## Computed minimum direct gap and ionisation energy of films that contain niobium

The table below lists the minimum direct gap and ionisation energy of 8 films that contain niobium, calculated with PBEsol in SIESTA. Structural relaxation was done separately, with PBE, prior to the calculations reported here.

```
crystal           crystal structure    film  minimum direct gap (eV)  ionisation energy (eV)
Ba2LaNbO6(010)                 C2/m   6.1 Å                     2.82                     4.3
NbBO4(110)                 I4_1/amd   4.4 Å                     2.47                     7.7
NbGaC2(10-10)                P6_3mc   5.9 Å                     0.33                     3.3
MgNb2O6(100)                P-42_1m   9.5 Å                     2.97                     7.5
LuNbO4(001)                    P2_1   5.3 Å                     2.68                     3.8
TaNbO5(100)                  Pmn2_1   7.7 Å                     2.80                     6.4
Sc2TaNbO8(010)                 Cmmm  10.4 Å                     1.84                     7.0
Li2TaNbO6(11-20)                R-3   7.8 Å                     2.62                     6.8
```

Across these crystals, knowing the ionisation energy says little about the minimum direct gap. At 2.97 eV, the minimum direct gap of MgNb2O6(100) is the largest listed, whereas that of NbGaC2(10-10), at 0.33 eV, is the smallest.